Below are calculated values of substitution energy, distance to the site's neighbours, density of states near the Fermi level and change in volume per atom for 10 selenium-doped crystals. The calculations used PBEsol in the unnamed plane-wave code.

```
crystal    crystal structure                                                               defect  substitution energy (eV)  mean distance to neighbours (Å)  DOS within 0.4 eV of the Fermi level (states/eV per atom)  change in volume (%)
ZrTe                 WC type                                           Se-doped, cell of 36 atoms                     -0.68                           2.8084                                                       0.25                 -0.89
AuSnSb                 P2_13                                           Se-doped, cell of 24 atoms                     -0.25                           2.7256                                                       0.37                 -0.68
GaInSb2                   Cm  Se-doped, +2% biaxial strain in the (11-20) plane, cell of 36 atoms                     -0.36                           2.7361                                                       0.12                 -0.30
In8As5N3               I-4m2                                           Se-doped, cell of 32 atoms                     -0.99                           2.6959                                                       0.15                  0.40
Cu2PS4                 I-42m                                           Se-doped, cell of 56 atoms                      2.34                           2.2578                                                       0.64                  0.66
WP2                     C2/m                                           Se-doped, cell of 36 atoms                      1.15                           2.6850                                                       0.31                  0.86
V5S4                    I4/m                                           Se-doped, cell of 27 atoms                      0.84                           2.4763                                                       0.62                  1.02
Zr3HfN4                 C2/m                                           Se-doped, cell of 32 atoms                      4.35                           2.5180                                                       0.33                  4.05
GaIn2AsN2               Imm2                                           Se-doped, cell of 30 atoms                     -0.98                           2.6640                                                       0.13                  4.56
NbO                    Pm-3m                                           Se-doped, cell of 24 atoms                      6.05                           2.4123                                                       0.43                  5.05
```

The distance to the site's neighbours is largest for Se-doped ZrTe, with 2.8084 Å. It is smallest for Se-doped Cu2PS4, with 2.2578 Å. Crystals with a larger distance to the site's neighbours mostly have a smaller change in volume per atom. The tendency has exceptions. Se-doped GaIn2AsN2 and Se-doped Cu2PS4 do not fit the tendency. The distance to the site's neighbours is 2.6640 Å for Se-doped GaIn2AsN2 and 2.2578 Å for Se-doped Cu2PS4. The change in volume per atom is 4.56 % for Se-doped GaIn2AsN2 and 0.66 % for Se-doped Cu2PS4, so the change in volume per atom of Se-doped GaIn2AsN2 is larger. Se-doped WP2 and Se-doped GaIn2AsN2 match closely in distance to the site's neighbours (2.6850 Å, 2.6640 Å). Their change in volume per atom values of 0.86 % and 4.56 % do not. Each defect is neutral. The pure elements serve as the source and sink of atoms in the energies.